The values in the table come from PET-OMAD-S calculations in UPET 0.3.1 and give the formation energy, longitudinal speed of sound, shear modulus and volume per atom of 19 crystals that contain silicon.

```
crystal               formation energy (eV/atom)  longitudinal speed of sound (km/s)  shear modulus (GPa)  volume per atom (Å³)
Si2GeSn (P4/mmm)                            0.30                                4.83                   32                 19.64
TaSi5Ge6 (Pmm2)                             0.25                                4.87                   28                 21.89
Si5C (I-4m2)                                0.19                                8.71                   62                 16.34
Si2Ge4SnPb (I-4)                            0.10                                4.17                   28                 25.13
Si5Ge6Pb (C2)                               0.09                                4.92                   36                 22.58
Si13C (R3)                                  0.04                                8.51                   60                 18.20
Si13Sn (R3)                                 0.03                                7.22                   46                 20.84
Si4SnC5 (Cm)                               −0.01                                9.49                  144                 11.30
RuWSi (half-Heusler)                       −0.11                                5.42                   63                 15.94
PdSi2 (fluorite)                           −0.29                                5.00                    6                 15.87
W3Si5Ge (Cm)                               −0.36                                6.43                  163                 13.63
ZnHgSiSe4 (I-4)                            −0.42                                3.33                   20                 24.10
NbW3Si8 (P2/m)                             −0.48                                6.78                  154                 13.62
ZrSi (NiAs type)                           −0.54                                5.77                   42                 19.92
Pd2SiGe (Pmn2_1)                           −0.57                                5.05                   54                 15.16
MoSi2 (P6_222)                             −0.58                                7.72                  133                 13.22
LuYOs4Si4 (Cmmm)                           −0.69                                4.78                   76                 16.24
Si3Ge3N8 (P3)                              −0.72                                8.89                  107                 11.44
Si5CN8 (F-43m)                             −0.73                               11.68                  179                  7.75
```

Crystals with a higher shear modulus tend to have a smaller volume per atom, though the relation is not strict. Si13Sn and PdSi2 go against this tendency: Si13Sn has the higher shear modulus (46 GPa against 6 GPa), yet its volume per atom is larger (20.84 Å³ against 15.87 Å³). Splitting the table, we find a mean shear modulus of 127 GPa for the 3 crystals that contain tungsten and of 66 GPa for the rest. The shear modulus ranges from 6 GPa for PdSi2 to 179 GPa for Si5CN8.